Listed here are 15 crystals of space group R-3m that contain chlorine together with their band gaps. The calculations used WC as implemented in FLEUR. Before these calculations, all structures had been relaxed with PBEsol. The mean atomic mass is not a calculated result. It follows from the formula.

| crystal | mean atomic mass (u) | band gap (eV) |
|---|---|---|
| Ca2PCl | 36.6 | 1.340 |
| Ca2AsCl | 47.6 | 1.227 |
| Ba2NCl | 81.0 | 0.897 |
| Li4AsCl | 23.0 | 0.338 |
| Li4PCl | 15.7 | 0.688 |
| CsICl2 | 82.7 | 2.175 |
| K2BrCl | 48.4 | 4.572 |
| Li4NCl | 12.9 | 1.703 |
| Ba2PCl | 85.3 | 1.039 |
| Ba2AsCl | 96.3 | 0.983 |
| Cs2BrCl | 95.3 | 4.622 |
| K5ICl4 | 46.4 | 3.620 |
| K4BrCl3 | 42.8 | 4.623 |
| CsLaCl4 | 68.9 | 4.180 |
| CsLuCl4 | 74.9 | 4.697 |

Band gap does not follow mean atomic mass in any clear way here.

Band gaps from WC usually come out smaller than in measurements.